# Worked example: density of states near the Fermi level and work function for films with (110) faces

The density of states near the Fermi level and work function of 14 films with (110) faces are given below. These values come from calculations with r2SCAN in GPAW 26.7.0. All crystal structures had been optimized with PBE before the calculations.

| crystal | crystal structure | film | DOS within 0.2 eV of the Fermi level (states/eV per atom) | work function (eV) |
|---|---|---|---|---|
| AlRu(110) | – | 8 Å, Al at the surface | 0.8 | 4.73 |
| TaW(110) | CsCl type | 9.2 Å | 0.8 | 4.83 |
| NbW(110) | Cmme | 9.2 Å | 0.9 | 3.96 |
| InP(110) | rock salt | 9.8 Å | 0.5 | 4.74 |
| MoGe2(110) | I4/mmm | 11.8 Å | 0.6 | 4.27 |
| TiGa2Co3(110) | – | 12 Å, Ti at the surface | 0.8 | 4.78 |
| Sn(110) | I4_1/amd | 10.5 Å | 0.5 | 4.34 |
| CuSnAs2(110) | I-42d | 8.2 Å | 0.4 | 4.91 |
| AlCu(110) | – | 10 Å, Al at the surface | 0.3 | 4.51 |
| GaCo(110) | – | 12 Å, Ga at the surface | 0.5 | 4.91 |
| Li(110) | – | 7 Å, Li at the surface | 0.5 | 3.36 |
| ZrAlRh2(110) | – | 8 Å, Zr at the surface | 0.6 | 4.06 |
| AlNi(110) | CsCl type | 4.1 Å | 0.7 | 4.85 |
| LiGa2Ru(110) | Heusler | 8.6 Å | 0.4 | 4.32 |

Two crystals can match in the work function and still differ in the density of states near the Fermi level. For CuSnAs2(110) and AlNi(110) the work functions are 4.91 eV and 4.85 eV. The densities of states near the Fermi level are 0.4 states/eV per atom and 0.7 states/eV per atom. Now we compare the work function with the density of states near the Fermi level. In this table, no clear relation between them can be seen.